Here we compare 6 films with (110) faces by their minimum direct gap, electron affinity and ionisation energy. The values are not measured but calculated, with LDA in CP2K 2026.2. All structures had first been relaxed with PBEsol, and the calculations were then done on them.

| crystal | crystal structure | film | minimum direct gap (eV) | electron affinity (eV) | ionisation energy (eV) |
|---|---|---|---|---|---|
| YScInN3(110) | I4mm | 7.0 Å | 0.9 | 3.200 | 4.08 |
| GaN(110) | zinc blende | 9.5 Å | 1.6 | 4.561 | 6.12 |
| ZnS(110) | zinc blende | 15.1 Å | 2.2 | 3.866 | 6.05 |
| La2YCu3O6(110) | C2/m | 10.8 Å | 2.3 | 1.901 | 4.21 |
| Al2O3(110) | C2/m | 5.7 Å | 4.1 | 3.723 | 7.58 |
| KF(110) | rock salt | 3.8 Å | 5.0 | 1.141 | 6.15 |

There is a tendency for minimum direct gap and ionisation energy to go together: a larger minimum direct gap generally comes with a higher ionisation energy. Not every pair fits, however. For La2YCu3O6(110) and GaN(110) the minimum direct gap is 2.3 eV and 1.6 eV, and the ionisation energy is 4.21 eV and 6.12 eV, so the larger minimum direct gap here goes with the lower ionisation energy. Of all the crystals listed, KF(110) has the largest minimum direct gap (5.0 eV) and YScInN3(110) the smallest (0.9 eV).